### Band gap, effective electron mass and effective hole mass for a set of crystals that contain chlorine

For 20 crystals that contain chlorine, the table gives the band gap, effective electron mass and effective hole mass. These are calculated values, obtained with PBE in FLEUR MaX-R8.1. Be aware that the structures were not relaxed with the same method. The relaxation was done earlier with PBEsol. The mean atomic mass is not a calculated result. It follows directly from the chemical formula.

| crystal | structure | mean atomic mass (u) | band gap (eV) | electron mass (mₑ) | hole mass (mₑ) |
|---|---|---|---|---|---|
| KNaHCl | I-4m2 | 25 | 3.76 | 0.82 | 4.845 |
| Li5BrCl4 | R-3m | 26 | 5.28 | 0.46 | 0.839 |
| NaCl | rock salt | 29 | 5.17 | 0.40 | 1.291 |
| K2CuAsCl6 | Fm-3m | 43 | 0.45 | 0.35 | 0.357 |
| YClO | P4/nmm | 47 | 4.99 | 0.53 | 0.980 |
| K2AgSbCl6 | Fm-3m | 52 | 1.17 | 0.36 | 0.357 |
| Sr3PCl3 | Pm-3m | 57 | 1.58 | 0.43 | 0.415 |
| RbKPtCl6 | F-43m | 59 | 1.81 | 0.67 | 2.527 |
| CuAgCl2 | P3m1 | 61 | 0.41 | 0.21 | 0.851 |
| CsKAgSbCl6 | F-43m | 61 | 1.20 | 0.36 | 0.367 |
| CsGeCl3 | cubic perovskite | 62 | 0.65 | 0.14 | 0.066 |
| Ag2HCl | R-3m | 63 | 0.31 | 0.08 | 0.082 |
| CsCdCl3 | cubic perovskite | 70 | 1.84 | 0.25 | 0.579 |
| Cs2AgSbCl6 | Fm-3m | 71 | 1.22 | 0.36 | 0.376 |
| Cs2AlInBr2Cl4 | I4/mmm | 71 | 2.32 | 0.39 | 0.805 |
| YBi2ClO4 | P4/mmm | 76 | 1.43 | 0.26 | 0.937 |
| Cs3RbCl4 | Im-3m | 78 | 5.15 | 0.40 | 1.292 |
| Ag6ICl5 | Cmmm | 79 | 0.67 | 0.24 | 0.496 |
| CsCl | CsCl type | 84 | 5.36 | 0.56 | 1.307 |
| LuBi2ClO4 | P4/mmm | 87 | 1.26 | 0.26 | 0.870 |

The effective hole mass mostly follows the band gap. Crystals whose band gap is larger generally show a larger effective hole mass. A case that breaks the pattern is Li5BrCl4. Its band gap of 5.28 eV is larger than the 1.81 eV of RbKPtCl6, and yet its effective hole mass, at 0.839 mₑ, is smaller than the 2.527 mₑ of RbKPtCl6. RbKPtCl6 and CsCdCl3 have nearly the same band gap (1.81 eV and 1.84 eV), but their effective hole masses differ clearly: 2.527 mₑ against 0.579 mₑ. The 5 crystals that contain potassium have a mean effective hole mass of 1.691 mₑ. The others average 0.746 mₑ.